### Screening crystals of space group I-4m2 by minimum direct gaps

The table below lists the minimum direct gaps of 13 crystals of space group I-4m2, calculated with PBE0 in VASP. The crystal structures used here had been relaxed beforehand with PBE. The mean atomic mass depends only on the formula, so it is not a result of the calculations.

| crystal | mean atomic mass (u) | minimum direct gap (eV) |
|---|---|---|
| Cd4HgS5 | 81.1 | 2.2 |
| Al2Ga3P5 | 41.8 | 2.9 |
| ZrSiO4 | 30.6 | 5.7 |
| Zn4HgS5 | 62.2 | 2.9 |
| Cd2PbSe2S | 103.7 | 2.4 |
| TiSnO4 | 38.4 | 4.9 |
| HgPb4S5 | 119.0 | 2.3 |
| Cd2HgSe2S | 102.6 | 1.6 |
| Al3As2P | 43.6 | 3.2 |
| VGaO4 | 30.8 | 2.5 |
| BeCd2Se2S | 70.6 | 2.8 |
| Al2Ga3As5 | 63.8 | 2.0 |
| ZrTiO4 | 33.8 | 4.7 |

At the two ends of the minimum direct gap range stand ZrSiO4, at the top with 5.7 eV, and Cd2HgSe2S, at the bottom with 1.6 eV. On the whole, the larger the minimum direct gap, the lower the mean atomic mass. The rule does not hold for every pair. Although Al3As2P has the larger minimum direct gap (3.2 eV, compared with 2.5 eV for VGaO4), its mean atomic mass of 43.6 u is higher than the 30.8 u of VGaO4.